**Effective electron masses for crystals of three elements**

The following effective electron masses of 9 crystals of three elements come from calculations I ran in FLEUR MaX-R8.1 with WC. The geometries come from a prior relaxation with PBEsol. The mean atomic mass needs no calculation. I derived it from the formula of each crystal.

```
crystal                    mean atomic mass (u)  electron mass (mₑ)
ScInN2 (P4/mmm)                           46.95               0.115
ScInN2 (I4_1/amd)                         46.95               0.210
KPbCl3 (cubic perovskite)                 70.53               0.249
Zr3SnC4 (P-43m)                           55.05               0.304
YAlN2 (C2/m)                              35.98               0.325
Si3SnO8 (Immm)                            27.58               0.346
Ba2TeS (P4/mmm)                          108.58               0.360
TiNiGe (half-Heusler)                     59.73               0.900
ScAl3O6 (R3)                              22.19               2.458
```

For these crystals, mean atomic mass and effective electron mass appear unrelated.